Computed Fermi velocity, degree of spin polarisation near the Fermi level and maximum atomic spin moment of crystals with the Heusler structure

The following Fermi velocity, degree of spin polarisation near the Fermi level and maximum atomic spin moment values were obtained from FLEUR MaX-R8.1 calculations with PBEsol. The set comprised 7 crystals with the Heusler structure. Structural relaxation had been done separately, with r2SCAN. Unlike the other columns, the mean atomic mass came directly from the composition.

```
crystal  mean Fermi velocity (×10⁵ m/s)  degree of spin polarisation (%)  max. spin moment of an atom (μB)  mean atomic mass (u)
MnAu2Sn                           8.386                               42                              4.02                141.90
MnPd2Sn                           6.532                               17                              3.95                 96.62
MnGaPd2                           6.371                               20                              3.75                 84.38
MnAlNi2                           4.222                               33                              3.26                 49.83
MnCo2Ge                           4.948                               97                              2.96                 61.36
FeCo2Pb                           1.845                               70                              2.96                 95.23
GaFeCo2                           5.925                               52                              2.77                 60.86
```

A higher Fermi velocity mostly went together with a larger maximum atomic spin moment. Against the tendency, GaFeCo2 shows a higher Fermi velocity than MnAlNi2 (5.925 ×10⁵ m/s vs. 4.222 ×10⁵ m/s), while its maximum atomic spin moment is smaller (2.77 μB vs. 3.26 μB). The largest maximum atomic spin moment in the table belonged to MnAu2Sn, at 4.02 μB, and the smallest to GaFeCo2, at 2.77 μB. The 3 crystals that contain cobalt had a mean maximum atomic spin moment of 2.90 μB, the others one of 3.75 μB.